# Degree of spin polarisation near the Fermi level, mean nearest-neighbour distance and lattice parameter c of crystals of space group R3m that contain bromine

The table lists the degree of spin polarisation near the Fermi level, mean nearest-neighbour distance and lattice parameter c of 7 crystals of space group R3m that contain bromine, all calculated with PBE in VASP 6.6.1.

| crystal | degree of spin polarisation (%) | mean nearest-neighbour distance (Å) | c (Å) |
|---|---|---|---|
| Cs2MoBr3Cl3 | 100 | 2.77 | 18.727 |
| K2MoBr3Cl3 | 100 | 2.72 | 17.805 |
| K2RuBr3Cl3 | 100 | 2.67 | 17.650 |
| Fe2PBr | 69 | 2.22 | 19.532 |
| Mn2PBr | 66 | 2.43 | 21.599 |
| Ni2PBr | 33 | 2.21 | 19.687 |
| Co2PBr | 22 | 2.21 | 18.782 |

In most pairs of crystals, the one with the higher degree of spin polarisation near the Fermi level also has the larger mean nearest-neighbour distance. Compare Fe2PBr and Mn2PBr: the degree of spin polarisation near the Fermi level is 69 % for Fe2PBr and 66 % for Mn2PBr, while the mean nearest-neighbour distance is 2.22 Å and 2.43 Å. Against the tendency, the mean nearest-neighbour distance of Fe2PBr is smaller.